### Crystals of three elements and their calculated shear modulus and mean nearest-neighbour distance

For each of 12 crystals of three elements, the workflow calculated the shear modulus and mean nearest-neighbour distance with SevenNet-0+D3(BJ), using SevenNet. The results are collected in the following table.

```
crystal   structure  shear modulus (GPa)  mean nearest-neighbour distance (Å)
RbKS         P4/nmm                  9.9                               3.1664
Mg2CdCl6      P-31m                 10.2                               2.5289
CaZnCl4        P2/m                 10.3                               2.5104
Sn3Se5S        P3m1                 14.1                               2.7059
TiSnS4         P3m1                 17.1                               2.4959
W4Te3Se5       P3m1                 17.7                               2.6029
MgZnSe2      Pmn2_1                 18.6                               2.4848
GaCuS2         Amm2                 18.8                               2.2695
ZrHf4S10       C2/m                 25.0                               2.5365
CrMoS4        P-6m2                 27.4                               2.3511
GaInN2         P3m1                 63.0                               2.0038
ZnBe5O6          Cm                106.8                               1.6597
```

Looking at the shear modulus column, ZnBe5O6 stands at the top with 106.8 GPa, whereas RbKS, at 9.9 GPa, has the lowest shear modulus of the table. In general, a larger mean nearest-neighbour distance goes along with a lower shear modulus in these crystals, with some exceptions. The comparison between W4Te3Se5 and CaZnCl4 departs from this pattern, since W4Te3Se5 has the larger mean nearest-neighbour distance, 2.6029 Å against 2.5104 Å, while its shear modulus is higher, 17.7 GPa against 10.3 GPa.